**Calculated layer spacing and mean nearest-neighbour distance for sheets that contain gallium**

The table lists layer spacing and mean nearest-neighbour distance for 11 sheets that contain gallium, calculated with PET-MAD-S 1.6+D3(BJ) in UPET.

| crystal | form | layer spacing (Å) | mean nearest-neighbour distance (Å) |
|---|---|---|---|
| GaInO2 | 3 layers | 6.4732 | 2.0194 |
| GaTeCl | 2 layers | 7.2618 | 2.3270 |
| GaS | 2 layers | 7.7258 | 2.3285 |
| GaInS2 | parallel, S over Ga | 7.9457 | 2.4324 |
| GaTlS2 | 4 layers | 7.8809 | 2.4712 |
| Ga3InSe4 | 2 layers | 8.1014 | 2.4779 |
| GaInSeS | 4 layers | 8.0569 | 2.4957 |
| Ga2In4Se5S | 2 layers | 8.2159 | 2.5154 |
| GaTe | 3 layers | 8.4583 | 2.5448 |
| GaInSe2 | 2 layers | 8.1930 | 2.5586 |
| GaInTe2 | parallel, Te over Ga | 8.6929 | 2.6847 |

Of all entries, GaInTe2 has the largest layer spacing and GaInO2 the smallest layer spacing, at 8.6929 Å and 6.4732 Å. A larger mean nearest-neighbour distance tends to go with a larger layer spacing, with some exceptions. GaTlS2 is an exception: its mean nearest-neighbour distance is larger than that of GaInS2 (2.4712 Å against 2.4324 Å), yet its layer spacing is smaller (7.8809 Å against 7.9457 Å).